Density of states near the Fermi level and net spin moment per atom, computed for films with (110) faces that contain cobalt

The table lists density of states near the Fermi level and net spin moment per atom for 14 films with (110) faces that contain cobalt. All values were calculated at the PBE level with GPAW.

| crystal | crystal structure | film | DOS within 0.2 eV of the Fermi level (states/eV per atom) | net moment per atom (μB) |
|---|---|---|---|---|
| Fe3Co2Ni(110) | P4/mmm | 4.1 Å | 0.67 | 2.13 |
| Hf2Fe3Co5(110) | – | 10 Å, Hf at the surface | 0.63 | 1.35 |
| Fe3CoB2(110) | Fmm2 | 3.6 Å | 0.87 | 1.31 |
| CoPt(110) | P4/mmm | 9.5 Å | 1.39 | 1.21 |
| MnGaCo2(110) | Heusler | 8.1 Å | 0.94 | 1.16 |
| FeCoB(110) | Fmmm | 3.6 Å | 0.79 | 1.15 |
| CoRh(110) | P4/mmm | 5.6 Å | 1.73 | 0.93 |
| Al2CoPtRu2(110) | P4mm | 8.2 Å | 0.96 | 0.40 |
| GaCo2Sn(110) | P4/mmm | 8.6 Å | 0.76 | 0.28 |
| TiGaCo2(110) | – | 8 Å, Ga at the surface | 0.67 | 0.26 |
| ScTaFeCo(110) | P4mm | 4.3 Å | 1.09 | 0.19 |
| TiCo(110) | CsCl type | 8.4 Å | 0.80 | 0.11 |
| Al2CoRh(110) | P4/mmm | 8.3 Å | 0.50 | 0.09 |
| Al2CoPt(110) | P4/mmm | 6.4 Å | 0.48 | 0.06 |

The largest value of net spin moment per atom belongs to Fe3Co2Ni(110) (2.13 μB), the smallest to Al2CoPt(110) (0.06 μB). There is no evident relation between density of states near the Fermi level and net spin moment per atom among these crystals.

For the 3 entries that contain aluminium, the mean net spin moment per atom is 0.18 μB. It is 0.92 μB for all other entries. Density of states near the Fermi level is almost equal for FeCoB(110) (0.79 states/eV per atom) and TiCo(110) (0.80 states/eV per atom), whereas net spin moment per atom is 1.15 μB and 0.11 μB respectively.